We calculate the maximum zone-centre phonon frequency without LO shift, minimum optical phonon frequency and mean nearest-neighbour distance of 13 crystals of two elements with PBEsol in the unnamed code and collect the values in the table below. The mean atomic mass is not a result of the calculations but follows from the formula.

<table>
<tr><th>crystal</th><th>structure</th><th>max. phonon at Γ, no LO shift (cm⁻¹)</th><th>min. optical phonon at Γ (cm⁻¹)</th><th>mean nearest-neighbour distance (Å)</th><th>mean atomic mass (u)</th></tr>
<tr><td>GeF2</td><td>Pnma</td><td>509.9</td><td>-90.6</td><td>1.9551</td><td>36.88</td></tr>
<tr><td>MnO</td><td>wurtzite</td><td>415.3</td><td>89.7</td><td>2.0463</td><td>35.47</td></tr>
<tr><td>TaB</td><td>Cmcm</td><td>610.1</td><td>169.1</td><td>2.1345</td><td>95.88</td></tr>
<tr><td>CoS</td><td>NiAs type</td><td>318.5</td><td>87.6</td><td>2.2848</td><td>45.50</td></tr>
<tr><td>Si13Ge</td><td>R3</td><td>504.5</td><td>131.2</td><td>2.3540</td><td>31.27</td></tr>
<tr><td>In2S3</td><td>C2/m</td><td>347.1</td><td>-71.3</td><td>2.4850</td><td>65.16</td></tr>
<tr><td>SiSn</td><td>R3m</td><td>441.8</td><td>32.1</td><td>2.5352</td><td>73.40</td></tr>
<tr><td>V7Ir</td><td>I4/mmm</td><td>317.5</td><td>151.2</td><td>2.5376</td><td>68.60</td></tr>
<tr><td>CuRh</td><td>WC type</td><td>266.0</td><td>114.2</td><td>2.6089</td><td>83.23</td></tr>
<tr><td>Zn2Si</td><td>cubic Laves</td><td>299.6</td><td>-68.7</td><td>2.6730</td><td>52.95</td></tr>
<tr><td>AgI</td><td>wurtzite</td><td>123.6</td><td>20.3</td><td>2.7925</td><td>117.39</td></tr>
<tr><td>Al7Ag</td><td>Cmmm</td><td>324.2</td><td>80.0</td><td>2.8044</td><td>37.09</td></tr>
<tr><td>BaMg4</td><td>I4/mmm</td><td>229.7</td><td>83.0</td><td>3.1654</td><td>46.91</td></tr>
</table>

The maximum zone-centre phonon frequency without LO shift and the minimum optical phonon frequency show no clear relation in this table.

Check the table for negative frequencies first. Each one represents an imaginary mode, and a single imaginary mode is enough to show that the structure is unstable in this form.